This table covers 16 crystals of space group P1 that contain sulfur. For each of them it gives the density and band gap. The values come from PBEsol calculations run in the unnamed plane-wave code.

| crystal | density (g/cm³) | band gap (eV) |
|---|---|---|
| ZnHg2SeS2 | 7.0 | 0.00 |
| Zn3Hg3Se2S4 | 6.5 | 0.18 |
| GaAg2BSe3S | 5.8 | 1.07 |
| Zn2Cd4Te5S | 5.7 | 0.67 |
| InCuTeS | 5.7 | 0.00 |
| In2Cu2TeSeS2 | 5.5 | 0.00 |
| Zn4Cd8Te4Se3S5 | 5.4 | 0.64 |
| InCuSeS | 5.4 | 0.00 |
| In4Se5S | 5.3 | 0.98 |
| Zr3HfS8 | 5.1 | 0.83 |
| Zn5TeSeS3 | 4.9 | 1.58 |
| AlInSO2 | 4.2 | 1.24 |
| Ge2Se3S | 4.1 | 1.53 |
| Ge3SnSe2S6 | 3.7 | 1.80 |
| Al2GaInS5O | 3.7 | 1.28 |
| Li8Se3SO16 | 2.7 | 4.23 |

In most pairs of crystals, the one with the higher density has the smaller band gap. GaAg2BSe3S and InCuSeS go against this tendency. GaAg2BSe3S has the higher density, 5.8 g/cm³ against 5.4 g/cm³. Yet its band gap is larger, 1.07 eV against 0.00 eV. The mean band gap is 2.25 eV for the 3 crystals that contain oxygen. For the rest it is 0.71 eV.